# Calculated band gaps of crystals of space group I4/mmm

For 6 crystals of space group I4/mmm, the table gives band gaps as calculated with SCAN in VASP. These calculations use structures previously relaxed with PBEsol. The mean atomic mass follows directly from each formula.

<table>
<tr><th>crystal</th><th>mean atomic mass (u)</th><th>band gap (eV)</th></tr>
<tr><td>Nb2Se5</td><td>83.0</td><td>0.00</td></tr>
<tr><td>Sr3Ti2O7</td><td>39.2</td><td>2.34</td></tr>
<tr><td>Ba4ZrHfPb2O12</td><td>71.3</td><td>0.74</td></tr>
<tr><td>Ag3ClF2</td><td>66.2</td><td>0.30</td></tr>
<tr><td>Zr2HfCN2</td><td>66.8</td><td>0.00</td></tr>
<tr><td>Sn5S4O</td><td>73.8</td><td>0.00</td></tr>
</table>

Crystals with a larger band gap mostly have a lower mean atomic mass. One exception is Ba4ZrHfPb2O12. Its band gap is larger than that of Ag3ClF2, 0.74 eV against 0.30 eV, but its mean atomic mass is higher, 71.3 u against 66.2 u. For the 3 crystals that contain oxygen, the mean band gap is 1.03 eV. For the rest it is 0.10 eV.